The table lists the substitution energy, gap between filled and empty levels and change in volume per atom of 6 point defects in crystals that contain oxygen, calculated with PW91 in SIESTA.

```
crystal    crystal structure                      defect  substitution energy (eV)  gap between filled and empty levels (eV)  change in volume (%)
Na2CaOF2              P4/mmm  Li-doped, cell of 24 atoms                      -0.4                                       2.3                  -2.0
Ba2ZrTiO6              Fm-3m  Pb-doped, cell of 40 atoms                       4.5                                       2.3                  -0.4
Cd2As2O7                C2/m   N-doped, cell of 33 atoms                       3.8                                       0.5                   0.1
ZrHf2TiO8               Pmm2   F-doped, cell of 24 atoms                       0.6                                       0.3                   1.2
WMoO6                   P4mm  Nb-doped, cell of 32 atoms                      -1.0                                       0.0                   0.9
Zn2SiO4                I-42d  In-doped, cell of 28 atoms                       6.5                                       0.0                   5.3
```

A larger gap between filled and empty levels tended to go with a smaller change in volume per atom. This did not hold for F-doped ZrHf2TiO8 and Nb-doped WMoO6. F-doped ZrHf2TiO8 had a larger gap between filled and empty levels (0.3 eV, against 0.0 eV for Nb-doped WMoO6), and yet its change in volume per atom was larger: 1.2 % against 0.9 %. The defects carried no charge. Their energies assumed atoms were exchanged with the pure elements.